We calculated gap between filled and empty levels and defect formation energy for 9 oxygen interstitials. The method was PBEsol, and the program was Quantum ESPRESSO 7.5.

```
crystal    crystal structure                            defect  gap between filled and empty levels (eV)  defect formation energy (eV)
Si4Ge                     C2  O interstitial, cell of 31 atoms                                      0.56                          -2.7
AlGa2As3                Imm2  O interstitial, cell of 31 atoms                                      0.94                          -1.5
MgHg2Te3                P3m1  O interstitial, cell of 25 atoms                                      0.00                          -1.3
Y2ScGaN4                 R3m  O interstitial, cell of 33 atoms                                      0.56                          -0.1
InN              zinc blende  O interstitial, cell of 33 atoms                                      0.00                           1.0
MgZn2CdO4                 Pm  O interstitial, cell of 33 atoms                                      0.84                           1.3
MnAlInO4                Imma  O interstitial, cell of 29 atoms                                      0.51                           1.4
Al2AsPO8                 I-4  O interstitial, cell of 25 atoms                                      3.24                           1.8
CoSi                   P2_13  O interstitial, cell of 33 atoms                                      0.00                           2.4
```

Knowing the defect formation energy of a crystal here says little about its gap between filled and empty levels. The mean gap between filled and empty levels is 1.56 eV among the 3 crystals that contain aluminium. It is 0.33 eV among the others. The defect energies refer to the pure elements as the source and sink of atoms. The defects carry no charge.